**Calculated band gap, effective hole mass and effective electron mass for crystals that contain aluminium**

Let's look at 9 crystals that contain aluminium. We use SIESTA with PBEsol to calculate their band gap, effective hole mass and effective electron mass, and the table sums them up. We take the crystal structures as relaxed beforehand with LDA, and compute everything here on top of them.

```
crystal            band gap (eV)  hole mass (mₑ)  electron mass (mₑ)
AlGa4As5 (Cm)                1.0            0.13                0.06
Al3BAs4 (R3m)                0.6            0.21                0.13
AlGa4InN6 (Cm)               1.8            0.48                0.18
Ga3AlN4 (P3m1)               2.6            0.54                0.22
Al2GaInO6 (P-3m1)            2.8            1.37                0.29
Al3BP4 (R3m)                 1.0            0.34                0.34
LaYAl2O6 (P-3m1)             3.6            1.62                0.41
Sc3AlInN5 (R3m)              0.8            0.59                0.43
TaAlSi2O8 (I-4m2)            3.8            1.81                1.15
```

- If we compare any two crystals, the one with the larger band gap most often has the larger effective hole mass as well.
- AlGa4InN6 breaks this: its band gap is 1.8 eV against 0.8 eV for Sc3AlInN5, so it has the larger band gap, yet its effective hole mass of 0.48 mₑ is smaller than the 0.59 mₑ of Sc3AlInN5.
- If we scan the band gap column, TaAlSi2O8 comes out on top and Al3BAs4 ends up at the bottom.
- Averaging the band gap over the 3 crystals that contain oxygen gives 3.4 eV. Over the remaining crystals it gives 1.3 eV.